**Surface energy, mean nearest-neighbour distance, electron affinity and minimum direct gap of films with (010) faces**

This table holds calculated values of the surface energy, mean nearest-neighbour distance, electron affinity and minimum direct gap for 10 films with (010) faces. The calculations were done in the unnamed code at the PBEsol level.

```
crystal	crystal structure	film	surface energy (J/m²)	mean nearest-neighbour distance (Å)	electron affinity (eV)	minimum direct gap (eV)
Pb3SeS2(010)	Immm	6.0 Å	0.2	2.709	3.05	1.4
Cs2CuAuO2(010)	C2/m	11.6 Å	0.2	2.199	1.48	0.9
Pb2Bi2Te5(010)	Cm	9.5 Å	0.3	3.022	4.53	0.3
Li3AlGa2Se3S3(010)	Cm	5.5 Å	0.5	2.350	3.49	1.5
SrAgBiSe3(010)	P2_1/m	6.3 Å	0.6	2.708	3.83	1.0
Al3InAs4(010)	Cm	10.2 Å	0.6	2.459	3.97	1.6
TiGeO4(010)	Cmmm	6.4 Å	0.7	1.841	6.06	1.8
Mg4ZnO5(010)	Immm	6.3 Å	1.0	2.097	2.25	2.7
Al2GaIn3N6(010)	Cm	10.0 Å	1.6	1.926	4.45	0.9
Ga2O3(010)	Pbcn	10.0 Å	1.6	1.914	5.74	1.0
```

Crystals with a larger mean nearest-neighbour distance mostly have a lower surface energy, although this is a tendency rather than a strict rule. Compare SrAgBiSe3(010) with Cs2CuAuO2(010). Although the mean nearest-neighbour distance of SrAgBiSe3(010) (2.708 Å) is larger than that of Cs2CuAuO2(010) (2.199 Å), the surface energy of SrAgBiSe3(010) (0.6 J/m²) is higher than that of Cs2CuAuO2(010) (0.2 J/m²).